# Effective hole mass, band gap, mean nearest-neighbour distance and effective electron mass calculated for crystals of four elements

Calculated values of effective hole mass, band gap, mean nearest-neighbour distance and effective electron mass are given below for 7 crystals of four elements. All were obtained with r2SCAN using the unnamed plane-wave code.

\begin{tabular}{lrrrr}
\hline
crystal & hole mass (mₑ) & band gap (eV) & mean nearest-neighbour distance (Å) & electron mass (mₑ) \\
\hline
AlGa5Sb2As4 (P1) & 0.1 & 0.71 & 2.49 & 0.1 \\
Al5SbAsP3 (R3m) & 0.3 & 0.41 & 2.41 & 0.3 \\
Ba2Ti3PbO9 (P-3m1) & 0.8 & 2.16 & 2.15 & 0.7 \\
ScTaPb2O6 (I4/m) & 0.8 & 2.84 & 2.13 & 0.3 \\
YAl2BiO6 (R32) & 1.2 & 3.17 & 1.98 & 0.4 \\
SrTiAl2O6 (P4/mmm) & 0.7 & 0.55 & 1.96 & 1.0 \\
Ag2HIO (Pnma) & 1.7 & 1.72 & 1.82 & 0.3 \\
\hline
\end{tabular}

The mean nearest-neighbour distance is mostly smaller where the effective hole mass is larger. Against this trend, the mean nearest-neighbour distance of Ba2Ti3PbO9 (2.15 Å) is larger than that of SrTiAl2O6 (1.96 Å), even though the effective hole mass of Ba2Ti3PbO9 (0.8 mₑ) is larger than that of SrTiAl2O6 (0.7 mₑ).